Here we look at 8 crystals of space group Cmcm. Their entropy at 298 K, longitudinal speed of sound, density and Grüneisen parameter, as listed below, are results of calculations with PBEsol, performed in VASP 6.6.1.

\begin{tabular}{lrrrr}
\hline
crystal & entropy at 298 K (J/(K·mol of atoms)) & longitudinal speed of sound (km/s) & density (g/cm³) & Grüneisen parameter at 300 K \\
\hline
Sn & 46 & 3.4 & 5.2 & 0.3 \\
SrSn & 46 & 3.6 & 5.1 & 1.4 \\
K2AuP & 43 & 2.9 & 4.6 & 1.6 \\
YSi & 28 & 6.4 & 4.6 & 1.4 \\
TiSi & 20 & 8.1 & 4.3 & 1.5 \\
CaGe & 35 & 5.1 & 3.9 & 1.4 \\
ScVO4 & 18 & 6.6 & 3.4 & 0.5 \\
K2AgP & 41 & 3.6 & 3.3 & 1.5 \\
\hline
\end{tabular}

There is a general tendency for the entropy at 298 K to be higher where the density is higher. The tendency does not hold for every pair. Compare TiSi and K2AgP: TiSi has the higher density (4.3 g/cm³ against 3.3 g/cm³), while its entropy at 298 K is lower (20 J/(K·mol of atoms) against 41 J/(K·mol of atoms)).